### Table of minimum direct gaps for crystals of space group C2/m

The table covers 7 crystals of space group C2/m. Their minimum direct gaps were obtained from calculations with SCAN in GPAW 26.7.0. All calculations start from structures previously relaxed with PBE. The mean atomic mass follows directly from the composition and is not a calculated quantity.

```json
[
  {"crystal": "TiO2", "minimum direct gap (eV)": 3.37, "mean atomic mass (u)": 26.62},
  {"crystal": "V2Zn2O7", "minimum direct gap (eV)": 2.78, "mean atomic mass (u)": 31.33},
  {"crystal": "ScGaN2", "minimum direct gap (eV)": 1.91, "mean atomic mass (u)": 35.67},
  {"crystal": "Ga2O3", "minimum direct gap (eV)": 2.53, "mean atomic mass (u)": 37.49},
  {"crystal": "AlIn3N4", "minimum direct gap (eV)": 1.05, "mean atomic mass (u)": 53.43},
  {"crystal": "Ga2AsP", "minimum direct gap (eV)": 0.93, "mean atomic mass (u)": 61.34},
  {"crystal": "NaAuBr3", "minimum direct gap (eV)": 0.46, "mean atomic mass (u)": 91.93}
]
```

TiO2 marks the upper end of the minimum direct gap range with 3.37 eV, and NaAuBr3 the lower end with 0.46 eV. Crystals with a higher mean atomic mass tend to have a smaller minimum direct gap. Ga2O3 and ScGaN2 do not follow this: Ga2O3 has the higher mean atomic mass (37.49 u against 35.67 u), but its minimum direct gap is larger (2.53 eV against 1.91 eV). The mean minimum direct gap is 2.89 eV for the 3 crystals that contain oxygen and 1.09 eV for all others.